Using the unnamed code with r2SCAN+rVV10, the band gap, mean nearest-neighbour distance and density were calculated for 9 crystals of space group I-42m, and the results are collected in the table below.

```
crystal     band gap (eV)  mean nearest-neighbour distance (Å)  density (g/cm³)
Ca2AlAgTe4            2.0                               2.7560            4.111
SrSn2PbO6             2.3                               2.1605            7.879
AlNi2AgTe4            0.0                               2.5200            6.075
SrLaNb2O6             0.0                               2.1503            6.468
KHf2BiO6              2.8                               2.1772            8.698
NiPb3P4               0.0                               2.3527            6.692
Cu3SbTe4              0.0                               2.5816            6.225
LaLuGa2O6             4.3                               2.0353            8.213
KGe2BiO6              1.8                               2.0234            7.516
```

- Among these crystals, the mean nearest-neighbour distance is largest for Ca2AlAgTe4 (2.7560 Å) and smallest for KGe2BiO6 (2.0234 Å).
- On the whole, the mean nearest-neighbour distance tends to be smaller where the density is higher.
- KHf2BiO6 and KGe2BiO6 go against this tendency. KHf2BiO6 has the higher density of the two (8.698 g/cm³ against 7.516 g/cm³), but its mean nearest-neighbour distance (2.1772 Å) is larger than that of KGe2BiO6 (2.0234 Å).